**Point defects in crystals that contain cadmium and their computed maximum gap near the Fermi level, distance to the site's neighbours and change in volume per atom**

Here we gather the calculated maximum gap near the Fermi level, distance to the site's neighbours and change in volume per atom of 11 point defects in crystals that contain cadmium. Every value was obtained with PBEsol using Quantum ESPRESSO.

```
crystal    crystal structure                                                            defect  max. gap near the Fermi level (eV)  mean distance to neighbours (Å)  change in volume (%)
Cd2SeS                 P-4m2  I-doped, +3% biaxial strain in the (001) plane, cell of 32 atoms                                 0.6                             3.01                  3.08
Cd3SeS2                 P3m1                                         I-doped, cell of 36 atoms                                 0.5                             2.99                  2.43
MgCd4Se4S               Imm2                                                          12.5% As                                 0.6                             2.60                 -0.24
CdS                     Imm2                  25% As, +0.75% biaxial strain in the (110) plane                                 0.7                             2.58                  1.66
CdSe                wurtzite                                        As-doped, cell of 36 atoms                                 0.4                             2.57                 -0.15
ZnCdSe2                P-4m2                                        Al-doped, cell of 32 atoms                                 0.7                             2.44                  1.32
MgIn4CdO8              F-43m                                                           6.25% F                                 1.1                             2.36                  1.99
MgCdF4                  Cmmm                  12.5% O, +1.5% biaxial strain in the (010) plane                                 2.3                             2.25                  0.23
CdO              zinc blende                                                             25% Y                                 0.8                             2.15                  3.31
CdSeO3                  Pnma                                                           8.33% N                                 2.2                             1.75                  0.77
Cd4SiGeO8               P3m1                                                           6.25% F                                 0.8                             1.66                  2.58
```

A general trend links the two properties, in that a larger maximum gap near the Fermi level usually comes with a smaller distance to the site's neighbours. A counterexample is provided by MgCdF4 with 12.5% O, whose maximum gap near the Fermi level of 2.3 eV is larger than the 0.8 eV of Cd4SiGeO8 with 6.25% F, while its distance to the site's neighbours (2.25 Å) is nevertheless larger than the 1.66 Å of Cd4SiGeO8 with 6.25% F. Of all the crystals in the table, MgCdF4 with 12.5% O has the largest maximum gap near the Fermi level, at 2.3 eV, whereas As-doped CdSe has the smallest maximum gap near the Fermi level, at 0.4 eV.